# Values of density, elastic constant C11, elastic constant C33 and longitudinal speed of sound for crystals of space group P-3m1

For 12 crystals of space group P-3m1, the table gives the density, elastic constant C11, elastic constant C33 and longitudinal speed of sound, all calculated in the chgnet package at the CHGNet 0.3.0 level.

```
crystal   density (g/cm³)  C11 (GPa)  C33 (GPa)  longitudinal speed of sound (km/s)
MgBe2N2             3.020        305        319                              10.073
La2O3               6.483        169        134                               4.602
MgBe2As2            3.938        116        119                               5.103
LiCrS2              3.184        108         87                               5.427
MgBe2P2             2.404         63         73                               4.070
BaCd2P2             5.343         54         40                               3.000
BaCd2As2            5.890         40         38                               2.552
Pb3Te2Se            7.857         35         35                               2.113
K2SnF6              3.412         36         29                               2.837
Cs2SnF6             4.360         31         28                               2.599
Tl2SnF6             6.336         32         28                               2.182
Rb2SnF6             4.021         34         24                               2.721
```

- In most cases, the crystals with a higher longitudinal speed of sound also show a higher elastic constant C11.
- Cs2SnF6 doesn't follow this tendency: its longitudinal speed of sound is higher than that of Pb3Te2Se (2.599 km/s against 2.113 km/s), yet its elastic constant C11 is lower (31 GPa against 35 GPa).
- A further case is LiCrS2 compared with La2O3. With 5.427 km/s against 4.602 km/s, the longitudinal speed of sound of LiCrS2 is higher, yet its elastic constant C11 is lower: 108 GPa for LiCrS2 and 169 GPa for La2O3.
- The longitudinal speed of sound ranges from 2.113 km/s for Pb3Te2Se up to 10.073 km/s for MgBe2N2.
- Going down a group, as in MgBe2N2 10.073 km/s, MgBe2P2 4.070 km/s, MgBe2As2 5.103 km/s, the longitudinal speed of sound doesn't change in one direction throughout.